# Calculated density, formation energy and mean nearest-neighbour distance of crystals that contain oxygen

I've put the density, formation energy and mean nearest-neighbour distance of 10 crystals that contain oxygen into the table below. The figures come from PBEsol calculations run in GPAW. The mean atomic mass follows from the formula alone and needs no calculation of this kind.

```
crystal             density (g/cm³)  formation energy (eV/atom)  mean nearest-neighbour distance (Å)  mean atomic mass (u)
TiGe3N4O2 (P1)                 3.98                      -0.886                                1.809                  35.4
TaNbO5 (Cmcm)                  4.49                      -2.643                                1.900                  50.6
BaPbO3 (Imma)                  8.33                      -1.785                                2.270                  78.5
Sr2NbSbO6 (I4/m)               5.72                      -2.513                                2.129                  48.6
YTaO4 (P2/c)                   7.66                      -3.335                                1.977                  55.6
SrMgTi2O6 (P4mm)               4.16                      -3.001                                1.950                  30.4
Ca2HfSnO6 (P4/mmm)             5.92                      -2.717                                2.180                  47.3
Ca3Zr2HfO9 (Cmmm)              5.06                      -3.232                                2.138                  41.7
TaFeGe2O6 (P4/mmm)             6.85                      -1.522                                2.019                  47.8
NaLiTa2O6 (R3)                 7.12                      -2.690                                1.993                  48.8
```

- There is a general tendency for the mean atomic mass to be higher where the density is higher.
- Ca2HfSnO6 goes against this: its density is higher than that of TaNbO5 (5.92 g/cm³ against 4.49 g/cm³), yet its mean atomic mass is lower (47.3 u against 50.6 u).
- The heavier atoms in TaNbO5 are outweighed by the room they take up. The volume per atom is 18.68 Å³, against 13.29 Å³ for Ca2HfSnO6, which is why TaNbO5 ends up the less dense.